Maximum atomic spin moment and maximum gap near the Fermi level across point defects in crystals that contain oxygen

We ran SCAN calculations in GPAW on 9 point defects in crystals that contain oxygen, and the table shows the resulting maximum atomic spin moment and maximum gap near the Fermi level. Before these calculations, all structures were relaxed with PBEsol.

| crystal | crystal structure | defect | max. spin moment of an atom (μB) | max. gap near the Fermi level (eV) |
|---|---|---|---|---|
| Ba4Ta2O9 | P6_3/m | Ba vacancy (site 3 of 3), cell of 29 atoms | 0.162 | 4.566 |
| ZnCdGe2O6 | R3 | Zn vacancy, cell of 39 atoms | 0.099 | 2.614 |
| Zr2TiGeO8 | Cm | 12.5% N | 0.286 | 1.976 |
| GaInO3 | R3c | 25% Cd | 0.103 | 1.927 |
| NbPO5 | P4/nmm | P vacancy, cell of 27 atoms | 0.745 | 1.799 |
| ScNbPb2O6 | Amm2 | 16.7% N | 0.280 | 1.708 |
| MnGeO3 | R-3 | In-doped, cell of 40 atoms | 4.399 | 1.166 |
| SrTiO3 | cubic perovskite | 16.7% N | 0.294 | 0.832 |
| Ba2MnMoO6 | Fm-3m | 16.7% N | 3.523 | 0.551 |

The Ba vacancy in Ba4Ta2O9 shows the largest maximum gap near the Fermi level in this set, 4.566 eV, and Ba2MnMoO6 with 16.7% N the smallest, 0.551 eV. As a rule of thumb for this table, a larger maximum gap near the Fermi level goes along with a smaller maximum atomic spin moment, though not in every case. One exception to this is the Ba vacancy in Ba4Ta2O9, which has a larger maximum gap near the Fermi level than the Zn vacancy in ZnCdGe2O6 (4.566 eV against 2.614 eV), yet its maximum atomic spin moment of 0.162 μB is larger than the 0.099 μB of the Zn vacancy in ZnCdGe2O6.